Crystals of four elements compared by band gaps

This table covers 15 crystals of four elements. Their band gaps were calculated in the unnamed code at the PBE0 level. Geometries were relaxed with r2SCAN before the runs reported here. No calculation is needed for the mean atomic mass, which the formula fixes.

| crystal | mean atomic mass (u) | band gap (eV) |
|---|---|---|
| GaInBiAs (R3m) | 117.11 | 0.0 |
| GaInCu2Te4 (I-4) | 102.75 | 1.7 |
| In2Ag2SeS3 (C2) | 77.57 | 2.0 |
| Zn2SiGeAs4 (I-4) | 66.40 | 2.0 |
| Zn6Te3Se2S (P3m1) | 80.42 | 2.1 |
| Sc4AlGaN6 (C2/m) | 30.05 | 2.4 |
| Sc4AlInN6 (C2/m) | 33.81 | 2.7 |
| Zn2CdSe2S (P3m1) | 72.20 | 2.9 |
| NbIn2SbO8 (Cm) | 47.69 | 4.4 |
| Ba2ZrTiO6 (Fm-3m) | 50.97 | 4.6 |
| NaMnPO4 (Pnma) | 24.70 | 5.4 |
| TaNbAl2O8 (Cm) | 37.98 | 5.4 |
| BaSrZr2O6 (Pmm2) | 50.34 | 5.5 |
| ZrTiAl4O10 (Amm2) | 25.44 | 5.7 |
| Li4ZrCO6 (C2) | 18.92 | 7.0 |

Of all entries, Li4ZrCO6 has the largest band gap, at 7.0 eV, and GaInBiAs the smallest, at 0.0 eV. As the mean atomic mass rises, the band gap mostly drops, though not in every case. Despite a mean atomic mass of 50.97 u, higher than the 30.05 u of Sc4AlGaN6, Ba2ZrTiO6 has a band gap of 4.6 eV, which is larger than the 2.4 eV of Sc4AlGaN6. Mean band gap: 5.4 eV for the 7 crystals that contain oxygen, 2.0 eV for the others.